Overview of lattice parameter a, density and elastic constant C44 for crystals with the spinel structure

Below are 16 crystals with the spinel structure with their lattice parameter a, density and elastic constant C44, as calculated in SevenNet with SevenNet-l3i5.

| crystal | a (Å) | density (g/cm³) | C44 (GPa) |
|---|---|---|---|
| MgAl2O4 | 8.1711 | 3.464 | 135 |
| ZnAl2O4 | 8.1772 | 4.454 | 132 |
| MgGa2O4 | 8.4551 | 5.005 | 100 |
| ZnGa2O4 | 8.4586 | 5.901 | 98 |
| Mn2SiO4 | 8.5213 | 4.336 | 61 |
| MnGa2O4 | 8.5829 | 5.429 | 74 |
| Cu2SnO4 | 8.7017 | 6.246 | 53 |
| Cr2GeO4 | 8.7762 | 4.729 | 11 |
| Sc2ZnO4 | 8.8058 | 4.266 | 80 |
| Mg2PbO4 | 8.8674 | 6.093 | 70 |
| ZnIn2O4 | 9.0609 | 6.411 | 67 |
| Ti2FeS4 | 10.0068 | 3.710 | 16 |
| Mn2NiSe4 | 10.2115 | 6.044 | 29 |
| Cr2CdS4 | 10.3257 | 4.159 | 34 |
| Mn2CdS4 | 10.4426 | 4.089 | 22 |
| MgAl2Se4 | 10.8365 | 4.115 | 41 |

The highest elastic constant C44 in the table belongs to MgAl2O4 (135 GPa), the lowest elastic constant C44 to Cr2GeO4 (11 GPa). There is a rough trend that the elastic constant C44 is lower where the lattice parameter a is larger. MgAl2Se4 and Cr2GeO4 go the other way. Although the lattice parameter a of MgAl2Se4 (10.8365 Å) is larger than that of Cr2GeO4 (8.7762 Å), the elastic constant C44 of MgAl2Se4 (41 GPa) is higher than that of Cr2GeO4 (11 GPa). Looking at the 11 crystals that contain oxygen, their elastic constant C44 averages 80 GPa. The other crystals average 28 GPa.